Calculated mean nearest-neighbour distance, minimum optical phonon frequency and Young's modulus for crystals of space group P2/m

This entry collects the mean nearest-neighbour distance, minimum optical phonon frequency and Young's modulus of 18 crystals of space group P2/m. All values come from PET-OMAD-S calculations run in UPET.

```
crystal,mean nearest-neighbour distance (Å),min. optical phonon at Γ (cm⁻¹),Young's modulus (GPa)
HfW3O8,1.98,78,269
Sc2AlGaN4,2.12,151,316
TaMo3N4,2.17,-150,506
ZrTa5C6,2.22,94,401
Cu5Pt,2.51,75,148
Al6Cu2Ag,2.51,36,96
GaCu7,2.52,72,119
Ti4Sb2AsP,2.53,62,130
Li2ScTaSe4,2.64,75,87
Nb3MoSi8,2.64,144,278
NbVMo2,2.67,175,161
TiNbMo4,2.69,129,194
TiMo7,2.69,113,222
Ag3RhSn4,2.72,37,56
Cd8Se5S3,2.75,30,84
Lu4Sb2AsP,2.82,32,56
Ta5Nb,2.82,58,75
Sn3TeSe2,3.01,-44,57
```

There is a broad tendency for the mean nearest-neighbour distance to move opposite to the Young's modulus, so that a higher Young's modulus mostly comes with a smaller mean nearest-neighbour distance. Compare TiMo7 with Al6Cu2Ag. The former has the higher Young's modulus, 222 GPa against 96 GPa, but its mean nearest-neighbour distance is larger, 2.69 Å against 2.51 Å. The mean nearest-neighbour distance ranges from 1.98 Å for HfW3O8 to 3.01 Å for Sn3TeSe2. Some frequencies in the table are listed with a negative sign. These are imaginary frequencies, and their presence means that the structure is not stable as given.